Crystals that contain niobium: volume per atom, formation energy and shear modulus

For 14 crystals that contain niobium, the table lists volume per atom, formation energy and shear modulus as calculated at the PET-OMat-S level in UPET.

```
crystal         structure  volume per atom (Å³)  formation energy (eV/atom)  shear modulus (GPa)
TiNb2CN2             I4mm                10.796                       -1.06               152.34
TaNb3C4             Pm-3m                11.377                       -0.55               159.03
Nb6CN2              P-31m                13.963                       -0.74                96.60
NbW4Si7Ge3             Cm                14.390                       -0.23               141.68
NbWSi4               Amm2                14.457                       -0.20                71.84
Ti2TaNbSi4           Pmmm                15.445                       -0.39                56.74
HfNbSi4              Amm2                15.730                       -0.48                83.40
TiNbSiGe             Pmmn                16.038                       -0.41                55.74
Ta3NbSi4             Pmm2                16.137                       -0.30                54.91
NbVAs4                 Cm                17.450                       -0.41                80.66
NbSi2Ge2C            Imm2                17.935                        0.27                36.04
Nb6BiSb              Pm-3                19.220                       -0.10                43.62
TaNbSbAs2P             Cm                19.225                       -0.38                73.65
TaNb3Ge4Bi2Sb2       I4mm                20.132                       -0.17                68.07
```

On the whole, the formation energy falls as the shear modulus rises, though not for every pair. The tendency does not hold for NbW4Si7Ge3 and TiNbSiGe. Although NbW4Si7Ge3 has the higher shear modulus, 141.68 GPa compared with 55.74 GPa, its formation energy of -0.23 eV/atom is higher than the -0.41 eV/atom of TiNbSiGe. TaNb3Ge4Bi2Sb2 and Ta3NbSi4 likewise go against the tendency. Although TaNb3Ge4Bi2Sb2 has the higher shear modulus of the two, at 68.07 GPa versus 54.91 GPa for Ta3NbSi4, its formation energy of -0.17 eV/atom is higher than that of Ta3NbSi4, which is -0.30 eV/atom. Mean shear modulus: 111.00 GPa for the 4 crystals that contain carbon, 73.03 GPa for the rest.